The following table collects band gaps for 13 crystals that contain tin. These are calculated values, obtained with PBE0 using VASP 6.6.1. Before these calculations, the structures had been relaxed with another method, PBEsol. We should keep in mind that the mean atomic mass is taken from the formula. It is not a calculated result.

```
crystal                    band gap (eV)  mean atomic mass (u)
ScAuSn (half-Heusler)                1.0                120.21
Cd2Sn4Se3S3 (P2/m)                   1.0                 86.06
Si5Sn3 (Cm)                          1.4                 62.07
Rb2SnI3Br3 (Fmm2)                    1.9                101.12
TiSnSe4 (I-4)                        2.0                 80.41
ZrSnO3 (cubic perovskite)            3.4                 51.59
ZrSn2PbO8 (Cmm2)                     3.4                 55.32
SrSnO3 (cubic perovskite)            3.9                 50.87
Sr2TiSnO6 (P4/mmm)                   4.2                 43.78
SnSiO4 (Pmmm)                        4.3                 35.13
Sr2TiSnO6 (P4/mbm)                   4.3                 43.78
Sr2SnO4 (Cmce)                       5.3                 51.14
BaSrTiSnO6 (F-43m)                   5.5                 48.75
```

Among the crystals, 8 contain oxygen. Their mean band gap is 4.3 eV, against 1.5 eV for the other crystals. If we compare the band gap with the mean atomic mass, we see a general tendency for a larger band gap to come with a lower mean atomic mass. An exception is Sr2SnO4. Its band gap (5.3 eV) is larger than that of Sr2TiSnO6 (P4/mmm) (4.2 eV), while its mean atomic mass (51.14 u) is higher than that of Sr2TiSnO6 (P4/mmm) (43.78 u).